Crystals that contain oxygen: density and effective electron mass

Below are calculated density and effective electron mass for 6 crystals that contain oxygen. Method: r2SCAN, program: VASP.

| crystal | structure | density (g/cm³) | electron mass (mₑ) |
|---|---|---|---|
| GeO2 | C2/c | 3.77 | 0.45 |
| K2NbSbO6 | Pmm2 | 5.10 | 0.27 |
| Ca2ZrTiO6 | P4/mmm | 4.10 | 0.64 |
| ZrHf2SiO8 | Pm | 7.36 | 0.75 |
| ScInSi2O7 | C2 | 4.19 | 0.55 |
| SiGeO4 | I-4m2 | 4.81 | 0.41 |

Of all the crystals here, K2NbSbO6 has the smallest effective electron mass, 0.27 mₑ, and ZrHf2SiO8 the largest, 0.75 mₑ. Density and effective electron mass show no clear connection in this set of crystals. Keep in mind that some of these crystals exist only on paper. Calculations of this kind don't show which ones can be made.